The table below lists the longitudinal speed of sound and effective electron mass of 7 crystals of space group Pm-3m, all calculated with PBEsol in the unnamed plane-wave code.

```
crystal,longitudinal speed of sound (km/s),electron mass (mₑ)
Cs3RbF4,3.004,0.42
Ca3VSe4,4.967,0.89
Sr3VO4,6.118,1.48
Cs3RbH4,2.473,0.47
CsRb3F4,3.309,0.45
Ca3VS4,6.513,1.07
Cs3KF4,3.132,0.44
```

Crystals with a larger effective electron mass tend to have a higher longitudinal speed of sound as well, though there are exceptions. Exceptions exist. Take Cs3RbH4: its effective electron mass, 0.47 mₑ, is larger than that of Cs3KF4, 0.44 mₑ. Yet its longitudinal speed of sound, 2.473 km/s, is lower than that of Cs3KF4, 3.132 km/s.